Calculated density of states near the Fermi level and Fermi velocity of crystals with the bcc structure

Below, 9 crystals with the bcc structure are compared by their density of states near the Fermi level and Fermi velocity, each calculated with PBEsol as implemented in FLEUR. The structures used here come from a prior relaxation with r2SCAN.

```
crystal,DOS within 0.2 eV of the Fermi level (states/eV per atom),mean Fermi velocity (×10⁵ m/s)
In,0.48,14.442
Cu,0.31,10.715
Sn,0.59,14.570
Ti,2.30,2.962
Bi,0.67,13.333
Ag,0.29,13.606
Pt,1.00,6.613
Pb,0.59,13.126
Fe,0.99,3.837
```

Looking down the table, the crystals with a higher density of states near the Fermi level mostly show a lower Fermi velocity. Sn does not fit this tendency: its density of states near the Fermi level is higher than that of Cu (0.59 states/eV per atom against 0.31 states/eV per atom), yet its Fermi velocity is higher (14.570 ×10⁵ m/s against 10.715 ×10⁵ m/s). Of all entries, Ti shows the highest density of states near the Fermi level, 2.30 states/eV per atom, and Ag the lowest, 0.29 states/eV per atom.